### Young's modulus, volume per atom and bulk modulus calculated for crystals of three elements

For 10 crystals of three elements we have calculated the Young's modulus, volume per atom and bulk modulus with PET-OMat-S, using UPET, and the results are collected in the following table.

```
crystal,Young's modulus (GPa),volume per atom (Å³),bulk modulus (GPa)
Al4RhIr3 (Im-3m),261,13.7,218
MoSiC2 (P-4m2),150,11.7,208
B2PN (Cm),342,9.0,177
AuPO2 (R-3m),80,13.4,112
FeCo2Pd (Pmmm),139,12.3,147
Al4AsP3 (Cm),112,21.5,78
Sc2TiRu3 (P-3m1),167,15.8,160
TaWS8 (P422),95,18.3,64
Ni4ReMo (C2/m),283,12.2,243
Ni3SiSn3 (Cm),114,16.8,105
```

As a broad tendency, the crystals with the larger volume per atom are those with the lower bulk modulus, but the tendency admits exceptions. The tendency does not hold for Al4RhIr3 and B2PN. Here the crystal with the larger volume per atom, Al4RhIr3 (13.7 Å³ against 9.0 Å³), has the higher bulk modulus: 218 GPa against 177 GPa. For FeCo2Pd the volume per atom is 12.3 Å³, for Ni4ReMo it is 12.2 Å³, hardly different. The bulk modulus of the two, 147 GPa and 243 GPa, differs clearly.